**Computed volume per atom, band gap and density of crystals that contain arsenic**

I computed volume per atom, band gap and density for 8 crystals that contain arsenic with r2SCAN, using the unnamed plane-wave code. The results are in the table.

```
crystal	structure	volume per atom (Å³)	band gap (eV)	density (g/cm³)
AsTe2	rutile	31.5	0.0	5.8
CdGeAs2	I-42d	25.3	0.1	5.5
BaMgAsF	P4/nmm	23.2	2.0	4.6
Ga4AsP3	I-42m	20.8	1.7	4.5
As2Se	P6/mmm	20.3	0.0	6.2
BAs	P-6m2	19.6	0.8	3.6
Ga3As	P6_3/mmc	18.6	0.0	6.3
NbAs	I4_1md	17.6	0.0	7.9
```

A higher density tends to go with a smaller band gap, though not in every case. BaMgAsF and BAs go against this. BaMgAsF has the higher density (4.6 g/cm³ against 3.6 g/cm³), yet its band gap is larger: 2.0 eV against 0.8 eV.